Films that contain hafnium and their computed density of states near the Fermi level and work function

This table covers 9 films that contain hafnium. The columns give density of states near the Fermi level and work function, calculated with optB86b-vdW using VASP. These calculations start from structures already relaxed with PBEsol.

| crystal | crystal structure | film | DOS within 0.2 eV of the Fermi level (states/eV per atom) | work function (eV) |
|---|---|---|---|---|
| Lu3Hf2(0001) | – | 13 Å, Hf at the surface | 2.0 | 4.3 |
| ZrHfAg(001) | – | 12 Å, Hf at the surface | 1.6 | 4.0 |
| ZrHfCu(001) | – | 11 Å, Hf at the surface | 1.4 | 4.2 |
| HfTiSi2(010) | P2_1/m | 7.4 Å | 0.6 | 4.0 |
| HfPtGe2(010) | Pmn2_1 | 11.5 Å | 0.5 | 4.0 |
| HfTa2Si4Ge2(001) | C222 | 20.1 Å | 0.4 | 4.4 |
| Zr2HfN3(10-10) | P-3m1 | 11.1 Å | 0.4 | 4.0 |
| HfWO4(010) | Pmmm | 10.3 Å | 0.4 | 5.7 |
| HfTi2CN2(010) | Imm2 | 8.7 Å | 0.3 | 3.2 |

HfWO4(010) has the largest work function in the table, at 5.7 eV. HfTi2CN2(010) has the smallest, at 3.2 eV. The work function and the density of states near the Fermi level show no clear relation in this table.